**Crystals that contain magnesium: calculated formation energy and mean nearest-neighbour distance**

Using SevenNet-l3i5 as implemented in SevenNet 0.13.0, we computed the formation energy and mean nearest-neighbour distance of 9 crystals that contain magnesium. The table below summarizes these values. Unlike the other columns, the mean atomic mass comes from the formula rather than from the calculations. It should be kept in mind that the calculations say nothing about whether each of these crystals can actually be made, and some are known only on paper.

| crystal | mean atomic mass (u) | formation energy (eV/atom) | mean nearest-neighbour distance (Å) |
|---|---|---|---|
| MgCd2Hg3Te6 (P3m1) | 134.7 | -0.3874 | 2.86 |
| MgZn2CdTe4 (Cm) | 97.2 | -0.5732 | 2.72 |
| MgZnCdO3 (P1) | 41.7 | -1.6757 | 2.03 |
| Sr2MgSi2O7 (P-42_1m) | 30.6 | -2.9936 | 1.82 |
| MgZnO2 (Pmc2_1) | 30.4 | -2.0387 | 1.99 |
| Mg5ZnAl2 (Amm2) | 30.1 | -0.0043 | 2.97 |
| Mg3CdF8 (Cmcm) | 28.1 | -3.2195 | 2.03 |
| MgZnSiO4 (Imma) | 26.0 | -2.3264 | 1.80 |
| Mg3ZnF8 (Immm) | 24.2 | -3.2676 | 2.02 |

Of all the entries, Mg5ZnAl2 reaches the largest mean nearest-neighbour distance, 2.97 Å, whereas MgZnSiO4 shows the smallest, 1.80 Å. There is a broad tendency for the formation energy to be higher in crystals whose mean nearest-neighbour distance is larger. The trend does not hold for Mg3ZnF8 and MgZnSiO4. Although the mean nearest-neighbour distance of Mg3ZnF8, 2.02 Å, is larger than that of MgZnSiO4, 1.80 Å, its formation energy is lower, at -3.2676 eV/atom against -2.3264 eV/atom.